## Calculated density of states near the Fermi level, density and volume per atom of crystals that contain tungsten

To get a feel for how such data can be read, we start from a table of 12 crystals that contain tungsten. Their density of states near the Fermi level, density and volume per atom were calculated with PBE+D3(BJ) in GPAW 26.7.0. We should keep in mind that the mean atomic mass is fixed by the formula and is therefore not a calculated result.

| crystal | structure | DOS within 0.2 eV of the Fermi level (states/eV per atom) | density (g/cm³) | mean atomic mass (u) | volume per atom (Å³) |
|---|---|---|---|---|---|
| NbWTe4 | Cm | 0.52 | 8.894 | 131.19 | 24.494 |
| NbWTe2Se2 | P3m1 | 0.58 | 8.505 | 114.98 | 22.449 |
| TaWTe2Se2 | P-6m2 | 0.83 | 9.640 | 129.66 | 22.334 |
| ReWTe2Se2 | P-6m2 | 0.47 | 9.800 | 130.53 | 22.117 |
| HfWTeS3 | P3m1 | 0.39 | 7.766 | 97.69 | 20.888 |
| NbWTe2S2 | P-6m2 | 0.67 | 7.976 | 99.34 | 20.682 |
| ReWSe4 | P-6m2 | 0.56 | 9.747 | 114.32 | 19.477 |
| TaWSe2S2 | Pm | 0.46 | 8.425 | 97.81 | 19.278 |
| TaWS4 | P-6m2 | 0.39 | 7.543 | 82.17 | 18.090 |
| WPBr | P-6m2 | 0.83 | 9.172 | 98.24 | 17.786 |
| IrWO4 | P-6m2 | 0.95 | 10.277 | 73.34 | 11.851 |
| VWO4 | P-6m2 | 0.30 | 7.498 | 49.80 | 11.028 |

The density and the density of states near the Fermi level generally go up together here: where the density is higher, the density of states near the Fermi level is usually higher too. An exception can be found in ReWTe2Se2 and NbWTe2S2. With 9.800 g/cm³, ReWTe2Se2 has a higher density than NbWTe2S2 with 7.976 g/cm³, yet its density of states near the Fermi level (0.47 states/eV per atom) is lower than the density of states near the Fermi level of NbWTe2S2 (0.67 states/eV per atom).